## The maximum atomic spin moment and maximum gap near the Fermi level of arsenic vacancies

We calculate the maximum atomic spin moment and maximum gap near the Fermi level of 13 arsenic vacancies with r2SCAN in VASP, and the following table reports the results.

| crystal | crystal structure | defect | max. spin moment of an atom (μB) | max. gap near the Fermi level (eV) |
|---|---|---|---|---|
| K5SnAs3 | P2_1/c | As vacancy (6-fold site), cell of 35 atoms | 0.10 | 0.41 |
| K2GeAs2 | Ibam | As vacancy, cell of 29 atoms | 0.16 | 0.50 |
| AlInAs2 | R3m | As vacancy (next to 3 Al and 1 In), cell of 27 atoms | 0.06 | 0.54 |
| Al5InAs5P | Cm | As vacancy (site 5 of 5), cell of 35 atoms | 0.09 | 0.52 |
| BAs | zinc blende | As vacancy, cell of 31 atoms | 0.12 | 0.51 |
| BAsO4 | I-4 | As vacancy, cell of 29 atoms | 0.20 | 2.99 |
| AlAs | zinc blende | As vacancy, cell of 31 atoms | 0.05 | 1.31 |
| LuAsO4 | I4_1/amd | As vacancy, cell of 47 atoms | 0.35 | 2.05 |
| BeSnAs2 | I-42d | As vacancy, cell of 31 atoms | 0.13 | 0.33 |
| Al3GaAs2P2 | Pm | As vacancy (next to 4 Al), cell of 31 atoms | 0.06 | 0.53 |
| Ga3InAs4 | Amm2 | As vacancy (next to 2 Ga and 2 In), cell of 31 atoms | 0.12 | 0.23 |
| AlGa2As3 | Imm2 | As vacancy (next to 1 Al and 3 Ga), cell of 29 atoms | 0.20 | 0.48 |
| Al5Ga3As8 | Cm | As vacancy (site 6 of 6), cell of 31 atoms | 0.08 | 0.44 |

Among these crystals, the As vacancy in LuAsO4 has the largest maximum atomic spin moment, 0.35 μB, and the As vacancy in AlAs the smallest, 0.05 μB. The maximum atomic spin moment does not follow the maximum gap near the Fermi level in any evident way here. The 6 crystals that contain aluminium have a mean maximum atomic spin moment of 0.09 μB, the others one of 0.17 μB.